We calculate the minimum direct gaps of 13 crystals of three elements with r2SCAN+rVV10, using VASP, and collect the results in the table below. We first relax all structures with PBE+D3(BJ) and then run the calculations on them. The formula fixes the mean atomic mass, so this column is not a calculated result.

```
crystal           mean atomic mass (u)  minimum direct gap (eV)
BeGeS3 (R3m)                        36                      1.4
HfTiS6 (Pm)                         52                      0.9
Zr2SeS3 (Cm)                        60                      0.6
Sn4SeS7 (Pm)                        65                      1.1
Ga3Se2S (Cm)                        67                      1.5
GaAuCl4 (Cmmm)                      68                      0.4
Mo2TeS3 (P2_1/m)                    69                      1.3
HfNCl (Pmmn)                        76                      2.6
WSeS (Imm2)                         98                      1.5
W2TeS3 (Imm2)                       99                      0.8
CdIBr (P3m1)                       106                      2.7
SbAsI6 (R3)                        120                      2.1
BiSbTe3 (P2_1/m)                   143                      0.3
```

The minimum direct gap does not follow the mean atomic mass in any clear way across these crystals. The minimum direct gap spans from 0.3 eV for BiSbTe3 to 2.7 eV for CdIBr. For the 3 crystals that contain tellurium, the mean minimum direct gap is 0.8 eV, compared with 1.5 eV for the rest. Close values of the mean atomic mass (67 u for Ga3Se2S, 68 u for GaAuCl4) do not bring close values of the minimum direct gap, which are 1.5 eV and 0.4 eV.